Crystals that contain yttrium: minimum direct gap and formation energy

This table gathers 18 crystals that contain yttrium and gives the minimum direct gap and formation energy of each, as PBEsol predicts them in GPAW. Such calculations cannot tell whether all of these crystals can be made. A few of them exist only on paper.

```
crystal	minimum direct gap (eV)	formation energy (eV/atom)
Y2ScInN4 (P4mm)	0.3	-1.36
Y6ScInN8 (C2/m)	0.7	-1.62
Y2TiGeO6 (R32)	0.8	-2.69
KYCdN2 (P-4m2)	1.2	-0.40
Y2MgSe4 (spinel)	1.2	-1.70
YSc2In2N5 (Cm)	1.3	-1.10
NaY3TeSeS3 (P-6)	1.3	-1.35
Y2Se3 (P-3m1)	1.5	-1.78
YGaN2 (R-3m)	1.9	-0.94
LiYTe2 (R-3m)	2.0	-1.31
YIn2BiO6 (P-3m1)	2.2	-2.01
Y2TaNbO8 (P-4m2)	2.4	-3.20
YNbO4 (I-4m2)	2.4	-3.16
Y2Br3Cl3 (Pm)	3.2	-2.23
Y2O3 (Ia-3)	4.2	-3.68
Y2HfTiO7 (Cm)	4.4	-3.45
YClO (P4/nmm)	4.9	-3.21
KYF4 (R-3m)	7.2	-3.72
```

- No crystal here has a formation energy above that of KYCdN2, -0.40 eV/atom, and none falls below that of KYF4, -3.72 eV/atom.
- Crystals with a higher formation energy mostly have a smaller minimum direct gap.
- With a formation energy of -1.31 eV/atom, LiYTe2 outranks Y2TiGeO6 at -2.69 eV/atom. Its minimum direct gap, however, comes out larger: 2.0 eV for LiYTe2 against 0.8 eV for Y2TiGeO6.
- Similar formation energies do not guarantee similar minimum direct gaps. Y2O3 has -3.68 eV/atom and 4.2 eV, while KYF4 has -3.72 eV/atom and 7.2 eV.